### Worked example: estimated Vickers hardness and bulk modulus of crystals that contain indium

In this exercise we look at 9 crystals that contain indium. For each one, the estimated Vickers hardness and bulk modulus were calculated with PBEsol, using the unnamed plane-wave code. Calculations like these do not show whether all of these crystals can be made, and some of them exist only on paper.

```
crystal	structure	estimated Vickers hardness (GPa)	bulk modulus (GPa)
GaIn4Sb3As2	Cm	4	48.4
AlGa2InSb4	P3m1	4	48.0
In4SbP3	Cm	4	58.7
In2AsP	P-4m2	4	60.3
Al2In2As3P	Pm	5	66.4
Al2Ga2InAs5	Imm2	6	67.3
Al3Ga2InP6	P31m	7	82.8
In6AsN5	P31m	7	114.9
AlGa3In2N6	P31m	13	169.1
```

Comparing the columns, crystals with a higher bulk modulus mostly have a higher estimated Vickers hardness as well. If we sort by bulk modulus, AlGa3In2N6 comes out on top with 169.1 GPa and AlGa2InSb4 ends up last with 48.0 GPa. Splitting the table helps here. The 3 crystals that contain antimony average 51.7 GPa in bulk modulus, while the rest average 93.5 GPa.